### Calculated density and volume per atom of crystals of two elements

The table lists the density and volume per atom of 14 crystals of two elements, calculated with vdW-DF-cx in SIESTA. Mean atomic masses follow from the composition and are not outputs of the calculations.

\begin{tabular}{lrrr}
\hline
crystal & mean atomic mass (u) & density (g/cm³) & volume per atom (Å³) \\
\hline
NaH (rock salt) & 12.0 & 1.4 & 14.5 \\
CaO2 (I4/mmm) & 24.0 & 3.3 & 12.1 \\
NaSi (rock salt) & 25.5 & 1.7 & 25.3 \\
MnCl2 (R-3m) & 41.9 & 3.1 & 22.3 \\
GaS (NiAs type) & 50.9 & 4.6 & 18.4 \\
NbS (WC type) & 62.5 & 6.7 & 15.4 \\
Al3Ir (R-3m) & 68.3 & 7.4 & 15.3 \\
NbSe2 (P6\_3/mmc) & 83.6 & 6.2 & 22.2 \\
TaC (P-62m) & 96.5 & 13.3 & 12.0 \\
SnSe (rock salt) & 98.8 & 5.9 & 27.7 \\
HfSe2 (CdI2 type) & 112.1 & 7.7 & 24.3 \\
In2Te3 (R-3m) & 122.5 & 6.6 & 30.9 \\
YBi (rock salt) & 148.9 & 8.1 & 30.6 \\
Bi2S (P-3m1) & 150.0 & 8.5 & 29.2 \\
\hline
\end{tabular}

The largest volume per atom belongs to In2Te3 (30.9 Å³), the smallest to TaC (12.0 Å³). Crystals with a larger volume per atom tend to have a higher mean atomic mass as well. The trend does not hold for NaSi and TaC. Although the volume per atom of NaSi is larger (25.3 Å³ versus 12.0 Å³), its mean atomic mass, 25.5 u, is lower than that of TaC, 96.5 u. Likewise, MnCl2 combines a larger volume per atom than Al3Ir (22.3 Å³ vs. 15.3 Å³) with a lower mean atomic mass (41.9 u vs. 68.3 u). The volume per atom of CaO2, 12.1 Å³, is close to that of TaC, 12.0 Å³. Their mean atomic masses, 24.0 u and 96.5 u, are not.